**Formation energy, density and volume per atom of crystals that contain tellurium from calculation**

We calculated the formation energy, density and volume per atom of 10 crystals that contain tellurium with PET-OMAD-S in UPET, and the table collects the results. Unlike the other columns, the mean atomic mass comes directly from the formula, not from the calculations.

```
crystal,formation energy (eV/atom),mean atomic mass (u),density (g/cm³),volume per atom (Å³)
Ba2Ag2TeC (P-6m2),0.0269,105,6.58,26.50
Al3GaTe4 (I-42m),-0.1211,83,5.28,25.99
InAuTe2 (R3m),-0.1244,142,7.15,32.92
Hg5Te4S (Imm2),-0.1341,155,7.89,32.53
Sn2Pb3Te4Se (I4mm),-0.3618,145,7.63,31.53
Zn8Hg2Te4SeS5 (R3m),-0.4872,84,5.82,23.87
MgPbTeSe (P3m1),-0.5912,110,5.28,34.45
Zr3TeSe3S2 (R3),-1.3490,78,5.18,25.03
KYTe2 (R-3m),-1.4033,96,4.65,34.17
Ca2TeSe (R-3m),-1.8404,72,4.24,28.10
```

The density and the mean atomic mass tend to rise together: a higher density usually means a higher mean atomic mass. Al3GaTe4 and KYTe2 go against this tendency: Al3GaTe4 has the higher density (5.28 g/cm³ against 4.65 g/cm³), yet its mean atomic mass, 83 u, is lower than that of KYTe2, 96 u. Although the atoms of KYTe2 are heavier, it is the less dense of the two. Its atoms take up more room: the volume per atom is 34.17 Å³, against 25.99 Å³ for Al3GaTe4. Density is mean atomic mass over volume per atom, so the volume difference outweighs the mass difference. The highest density belongs to Hg5Te4S, at 7.89 g/cm³. The lowest belongs to Ca2TeSe, at 4.24 g/cm³.